The following 13 crystals of space group Pmmm were calculated with r2SCAN in the unnamed plane-wave code. The table gives their mean nearest-neighbour distance and density. The mean atomic mass is computed from the formula and is not an output of the calculations.

| crystal | mean atomic mass (u) | mean nearest-neighbour distance (Å) | density (g/cm³) |
|---|---|---|---|
| Ti8Si7Ge | 40.76 | 2.633 | 4.7 |
| Al6NiRh3Ir2 | 76.15 | 2.547 | 9.7 |
| Li5MoAsPN | 27.84 | 2.183 | 3.5 |
| ZnCd3O4 | 58.33 | 2.252 | 7.9 |
| Al6Cu5Pt | 56.23 | 2.575 | 7.1 |
| AgAu7 | 185.83 | 2.903 | 17.6 |
| Hf2TaNbGe4 | 115.17 | 2.669 | 10.8 |
| Hf2TaNbC4 | 84.86 | 2.212 | 11.0 |
| HfTaSi2 | 103.90 | 2.645 | 10.5 |
| ZnInCuSb2 | 97.45 | 2.734 | 7.1 |
| Al4CoNi2Ir | 59.56 | 2.482 | 8.2 |
| HfWSiGe | 115.76 | 2.646 | 11.8 |
| Hf2TaNbSi4 | 92.90 | 2.629 | 9.4 |

At 2.903 Å, the mean nearest-neighbour distance of AgAu7 is the largest in the set. The mean nearest-neighbour distance of Li5MoAsPN, 2.183 Å, is the smallest. Ranked by mean atomic mass, the crystals largely follow the same ranking in mean nearest-neighbour distance, but the match is not exact. The tendency does not hold for Hf2TaNbC4 and Ti8Si7Ge. Although Hf2TaNbC4 has a higher mean atomic mass (84.86 u against 40.76 u), its mean nearest-neighbour distance is smaller (2.212 Å against 2.633 Å).